The table below lists the surface energy and electron affinity of 11 films with (100) faces, as calculated with PBE in GPAW 26.7.0.

| crystal | crystal structure | film | surface energy (J/m²) | electron affinity (eV) |
|---|---|---|---|---|
| SiO2(100) | I4_1/amd | 7.1 Å | 1.063 | 2.873 |
| ZrO2(100) | P4_2/nmc | 7.2 Å | 0.874 | 2.447 |
| Al3AsP2(100) | I-4m2 | 7.9 Å | 0.815 | 4.299 |
| Nb2O5(100) | C2/m | 19.4 Å | 0.633 | 4.387 |
| Ga2InAs3(100) | I-4m2 | 6.2 Å | 0.551 | 4.568 |
| GaCuS2(100) | Pmn2_1 | 7.5 Å | 0.290 | 4.129 |
| In2Se3(100) | Imm2 | 4.2 Å | 0.248 | 4.058 |
| CdHgS2(100) | Pmn2_1 | 12.7 Å | 0.229 | 4.774 |
| AlBiO3(100) | C2/m | 11.8 Å | 0.212 | 3.415 |
| CdSiO3(100) | C2/m | 13.5 Å | 0.084 | 4.862 |
| KClO3(100) | Pnma | 20.7 Å | 0.074 | 1.172 |

No crystal in the table exceeded CdSiO3(100) in electron affinity (4.862 eV), and none fell below KClO3(100) (1.172 eV). The values did not reveal any clear connection between the surface energy and the electron affinity. For the 6 crystals in the table that contain oxygen, the electron affinity averaged 3.193 eV. The remaining crystals averaged 4.366 eV.